**Crystals of space group P-4m2 that contain bismuth: volume per atom, density and lattice parameter c**

This data set lists the volume per atom, density and lattice parameter c of 8 crystals of space group P-4m2 that contain bismuth. All values were calculated with LDA in GPAW.

```
crystal,volume per atom (Å³),density (g/cm³),c (Å)
Al2BiSb,29.645,5.387,6.192
In2BiSb,34.679,6.708,6.524
AlInBi2,33.585,6.919,6.422
GaInBi2,33.350,7.500,6.454
Tl2BiSb,36.696,8.366,6.644
CdSiBi2,26.264,8.827,5.641
CdGeBi2,26.490,9.450,5.581
CdPbBi2,28.239,10.843,4.840
```

Crystals with a larger lattice parameter c generally also have a larger volume per atom, although the pattern is not without exceptions. The trend does not hold for CdSiBi2 and CdPbBi2. Although CdSiBi2 has the larger lattice parameter c of the two (5.641 Å versus 4.840 Å), its volume per atom of 26.264 Å³ is smaller than that of CdPbBi2 (28.239 Å³).

Densities obtained with LDA are usually slightly too high, because the volumes it gives are slightly smaller than measured.